# Crystals that contain rubidium, with computed band gap and volume per atom

Calculations with PBE in SIESTA were carried out for 8 crystals that contain rubidium, and the resulting band gap and volume per atom are tabulated below.

| crystal | band gap (eV) | volume per atom (Å³) |
|---|---|---|
| RbF (rock salt) | 5.5 | 23.4 |
| Cs2RbInF6 (Fm-3m) | 5.3 | 22.2 |
| RbCl (CsCl type) | 4.9 | 31.6 |
| RbSbF6 (R-3) | 4.2 | 17.3 |
| Rb2PtCl4 (P4/mmm) | 1.9 | 32.3 |
| Rb2S3 (Cmc2_1) | 1.3 | 31.0 |
| RbMgInP2 (P-4m2) | 0.8 | 31.7 |
| RbNa3O12 (I-42m) | 0.0 | 14.4 |

Of the crystals listed, RbF has the largest band gap (5.5 eV), while RbNa3O12 has the smallest band gap (0.0 eV). For the crystals listed here, the volume per atom cannot be predicted from the band gap in any clear way. The table may be divided into the 3 crystals that contain fluorine and the others. The mean band gap is 5.0 eV in the first group and 1.8 eV in the second. A calculation with PBE usually yields a band gap smaller than the measured one. Since PBE usually gives slightly larger volumes than measured, the calculated densities are slightly too low.